Mean nearest-neighbour distance, density and formation energy of crystals of space group I4/mmm

Below are 9 crystals of space group I4/mmm. We calculated their mean nearest-neighbour distance, density and formation energy with PET-OMat-S, using UPET 0.3.1.

| crystal | mean nearest-neighbour distance (Å) | density (g/cm³) | formation energy (eV/atom) |
|---|---|---|---|
| TiTa2C3 | 2.181 | 11.294 | -0.77 |
| Rb5Sr2Bi3 | 3.743 | 4.135 | -0.50 |
| MgPd3 | 2.789 | 9.122 | -0.49 |
| Ca2BeN2 | 1.902 | 2.649 | -1.03 |
| SrAl2Ga2 | 2.768 | 4.353 | -0.37 |
| TmFe2Si2 | 2.417 | 7.662 | -0.69 |
| ZrHf4N5 | 2.259 | 12.373 | -1.81 |
| EuCo2Si2 | 2.442 | 6.981 | -0.66 |
| LuZrSb | 3.044 | 8.791 | -0.73 |

Crystals with a larger mean nearest-neighbour distance tend to have a higher formation energy as well. Take Rb5Sr2Bi3 and SrAl2Ga2. The mean nearest-neighbour distance of Rb5Sr2Bi3 is larger (3.743 Å vs. 2.768 Å), but its formation energy is lower (-0.50 eV/atom vs. -0.37 eV/atom). This goes against the trend. SrAl2Ga2 has the highest formation energy in the table, with -0.37 eV/atom. ZrHf4N5 has the lowest formation energy, with -1.81 eV/atom.